The table below gives the shear modulus, bulk modulus and elastic constant C11 of 6 elemental crystals, as calculated with vdW-DF in SIESTA.

| crystal | structure | shear modulus (GPa) | bulk modulus (GPa) | C11 (GPa) |
|---|---|---|---|---|
| Na | bcc | 4 | 9.11 | 11.83 |
| Ti | fcc | 34 | 105.41 | 126.22 |
| Cu | fcc | 32 | 126.31 | 138.98 |
| Pd | fcc | 28 | 129.56 | 147.57 |
| Pt | fcc | 36 | 205.67 | 232.98 |
| Co | fcc | 80 | 179.81 | 237.59 |

The highest elastic constant C11 in the table is found for Co (237.59 GPa), and the lowest for Na (11.83 GPa). The elastic constant C11 and the bulk modulus broadly rise together: the crystals with a higher elastic constant C11 mostly have a higher bulk modulus. Against this tendency, Co has a higher elastic constant C11 than Pt (237.59 GPa against 232.98 GPa) and still a lower bulk modulus (179.81 GPa against 205.67 GPa).